For this exercise I calculated the minimum optical phonon frequency, shear modulus and bulk modulus of 9 crystals of space group C2/m with PET-OMat-S, running UPET, and collected the results in the table below. Only the mean atomic mass is not a calculated result here. The formula determines it.

```
crystal      min. optical phonon at Γ (cm⁻¹)  shear modulus (GPa)  bulk modulus (GPa)  mean atomic mass (u)
Ti6CN5                                 182.8                166.4              269.45                    31
Ti3CN2                                 173.1                178.1              254.65                    31
CoNi6                                  134.4                 96.7              200.21                    59
MnFeCo2Ni4                             116.0                 87.4              183.40                    58
Co2PtIr                                110.9                115.9              183.04                   126
Ta3V2CrC6                               99.1                175.1              262.22                    64
Zr2Ti2CoPt                              56.3                 64.8              141.69                    89
Al6In                                   43.3                 14.3               57.30                    40
LiTl2Bi3Se6                            -80.7                 15.8               33.95                   126
```

On the whole, shear modulus rises with bulk modulus in this table, though not in every case. Compare Ti6CN5 with Ti3CN2: with bulk modulus values of 269.45 GPa and 254.65 GPa, the bulk modulus of Ti6CN5 is higher. Its shear modulus, however, is lower, at 166.4 GPa against 178.1 GPa.

In the table of phonon frequencies, a negative entry stands for an imaginary frequency. When I see one, I take it to mean that the structure is not stable in this form.